**Results for crystals of four elements: band gaps**

Listed below are 15 crystals of four elements together with their band gaps, as calculated with LDA using PySCF 2.15.1. The structures were taken from an earlier relaxation with PBE. Unlike the other columns, the mean atomic mass is obtained from the formula rather than from the calculations.

| crystal | structure | mean atomic mass (u) | band gap (eV) |
|---|---|---|---|
| Hg5PbTe5Se | P3m1 | 161 | 0.00 |
| Cd3HgTe2Se2 | P3m1 | 119 | 0.00 |
| Cs3La3Si2I4 | Cc | 115 | 0.48 |
| HfTa6NbSi8 | Amm2 | 99 | 0.00 |
| Ge2SnTe2S | Cm | 92 | 0.59 |
| WMoSi2Ge2 | P4mm | 80 | 0.00 |
| AlInSbP | Pmm2 | 74 | 0.00 |
| Y4P2SeS2 | P-42m | 62 | 0.00 |
| SnGeSiC | P3m1 | 58 | 0.00 |
| Ba2CaTeO6 | I4/m | 54 | 2.69 |
| K2Si2Pb2O7 | P-3 | 51 | 2.78 |
| YScInN3 | P3m1 | 48 | 1.08 |
| Sc3GaIn2N6 | P31m | 43 | 1.47 |
| AlBPN | P3m1 | 21 | 1.31 |
| Li8SiGeO8 | Amm2 | 16 | 4.37 |

A crystal with a higher mean atomic mass usually has a smaller band gap, with some exceptions. The comparison of Cs3La3Si2I4 with AlInSbP departs from the trend: the mean atomic mass is 115 u for Cs3La3Si2I4 and 74 u for AlInSbP, but the band gap is 0.48 eV and 0.00 eV, so Cs3La3Si2I4 has the larger value. Likewise, Ge2SnTe2S has a higher mean atomic mass than SnGeSiC (92 u versus 58 u), while its band gap is larger, at 0.59 eV against 0.00 eV.

The band gaps from LDA usually underestimate the measured ones.